Below you'll find 11 crystals of space group P-43m with their effective hole mass, effective electron mass and band gap. These are calculated values. The method was PBEsol, run in FLEUR MaX-R8.1. The geometries come from an earlier relaxation with PBE. That is not the method behind the values here. The mean atomic mass is simply taken from the composition.

| crystal | mean atomic mass (u) | hole mass (mₑ) | electron mass (mₑ) | band gap (eV) |
|---|---|---|---|---|
| Al3InAs4 | 61.93 | 0.18 | 0.08 | 1.1 |
| Al4As3P | 45.46 | 0.25 | 0.30 | 1.3 |
| B4P3N | 18.77 | 0.27 | 0.44 | 0.5 |
| Al4AsP3 | 34.47 | 0.30 | 0.30 | 1.2 |
| LiZnN | 28.78 | 0.34 | 0.14 | 0.7 |
| Al4P3N | 26.86 | 0.40 | 0.21 | 0.5 |
| B4PN3 | 14.53 | 0.42 | 0.35 | 1.6 |
| Mg4ZrN4 | 27.16 | 1.24 | 0.39 | 2.4 |
| Na3LiI4 | 72.94 | 1.34 | 0.35 | 3.7 |
| Li7AgO4 | 18.37 | 1.68 | 0.53 | 2.3 |
| KLi7O4 | 12.64 | 3.29 | 0.58 | 3.8 |

Split the table by whether the crystals contain lithium. The 4 that do average 2.6 eV in band gap, the others 1.2 eV. Crystals with a larger effective hole mass mostly have a larger band gap as well. It is a tendency, not a strict rule. Al4P3N and Al4As3P go against this. Al4P3N has the larger effective hole mass, 0.40 mₑ against 0.25 mₑ. Yet its band gap is smaller, 0.5 eV against 1.3 eV.